For 6 crystals of space group C2/m, the minimum direct gaps given here were computed with RPBE, using VASP 6.6.1. Atomic positions and cells were taken from a prior relaxation with PBE. The mean atomic mass needs no calculation of this kind, since it is fixed by the formula of each crystal.

\begin{tabular}{lrr}
\hline
crystal & mean atomic mass (u) & minimum direct gap (eV) \\
\hline
Pb5SeS4 & 124.3 & 0.57 \\
LiTl2Bi3Se6 & 126.4 & 0.82 \\
AlInCu2O4 & 41.6 & 1.07 \\
NbAlO4 & 30.6 & 3.91 \\
Al2O3 & 20.4 & 4.75 \\
Y2Si2O7 & 31.5 & 5.10 \\
\hline
\end{tabular}

There is a broad tendency for the mean atomic mass to move opposite to the minimum direct gap, so that a larger minimum direct gap mostly comes with a lower mean atomic mass. Compare LiTl2Bi3Se6 with Pb5SeS4. The former has the larger minimum direct gap, 0.82 eV against 0.57 eV, but its mean atomic mass is higher, 126.4 u against 124.3 u. The largest minimum direct gap in the set belongs to Y2Si2O7 (5.10 eV), and the smallest belongs to Pb5SeS4 (0.57 eV).